Maximum zone-centre phonon frequency without LO shift, density of states near the Fermi level and lattice parameter a for a set of crystals of the CsCl type

Calculations with vdW-DF-cx, carried out in SIESTA, yielded the maximum zone-centre phonon frequency without LO shift, density of states near the Fermi level and lattice parameter a of the 13 crystals of the CsCl type shown in the table.

| crystal | max. phonon at Γ, no LO shift (cm⁻¹) | DOS within 0.2 eV of the Fermi level (states/eV per atom) | a (Å) |
|---|---|---|---|
| LaMg | 209.8 | 1.0 | 3.9170 |
| LaHg | 96.2 | 1.3 | 3.8365 |
| LuMg | 234.1 | 1.1 | 3.6845 |
| YHg | 119.7 | 1.2 | 3.6444 |
| MgSc | 271.8 | 1.2 | 3.5738 |
| ZrIn | 175.0 | 1.3 | 3.5224 |
| HfIn | 149.6 | 1.2 | 3.4971 |
| GaAg | 116.1 | 0.4 | 3.2700 |
| TaMo | 226.2 | 0.6 | 3.2043 |
| CuAg | 193.6 | 0.3 | 3.0575 |
| GaRu | 226.4 | 0.9 | 3.0130 |
| AlIr | 299.3 | 0.3 | 3.0049 |
| GaCo | 257.5 | 0.7 | 2.8646 |

A general tendency is observed for the lattice parameter a and the density of states near the Fermi level to rise together. The tendency is not followed by LaMg and ZrIn. Although the lattice parameter a of LaMg is larger (3.9170 Å against 3.5224 Å), its density of states near the Fermi level is lower than that of ZrIn (1.0 states/eV per atom against 1.3 states/eV per atom).

A similar exception is presented by GaAg in comparison with GaRu. Although a larger lattice parameter a is computed for GaAg (3.2700 Å, against 3.0130 Å for GaRu), a density of states near the Fermi level of 0.4 states/eV per atom is obtained, which is lower than the value of 0.9 states/eV per atom for GaRu. Nearly equal lattice parameter a (3.0130 Å for GaRu, 3.0049 Å for AlIr) does not imply similar density of states near the Fermi level here, as the values of 0.9 states/eV per atom and 0.3 states/eV per atom show.